**Calculated maximum atomic spin moment and surface energy of films that contain zinc**

Here I report calculated maximum atomic spin moment and surface energy for 6 films that contain zinc. All values come from PBEsol calculations carried out in GPAW 26.7.0.

| crystal | crystal structure | film | max. spin moment of an atom (μB) | surface energy (J/m²) |
|---|---|---|---|---|
| MnZnCdTe3(010) | Imm2 | 4.4 Å | 4.2 | 0.30 |
| MnZnTe2(11-20) | R3m | 4.3 Å | 4.2 | 0.32 |
| MnZnS2(11-20) | P3m1 | 3.8 Å | 4.1 | 0.45 |
| MnZnSe2(10-10) | P-3m1 | 13.0 Å | 4.1 | 0.50 |
| ZnCo(11-20) | WC type | 3.8 Å | 1.6 | 1.91 |
| MnZn(110) | CsCl type | 10.4 Å | 3.3 | 1.92 |

A larger maximum atomic spin moment mostly goes along with a lower surface energy in this set. An exception is found for MnZn(110) and ZnCo(11-20): the maximum atomic spin moment of MnZn(110) is larger (3.3 μB against 1.6 μB), yet its surface energy is higher (1.92 J/m² against 1.91 J/m²). In terms of surface energy, MnZn(110) (1.92 J/m²) and MnZnCdTe3(010) (0.30 J/m²) mark the two ends of the set.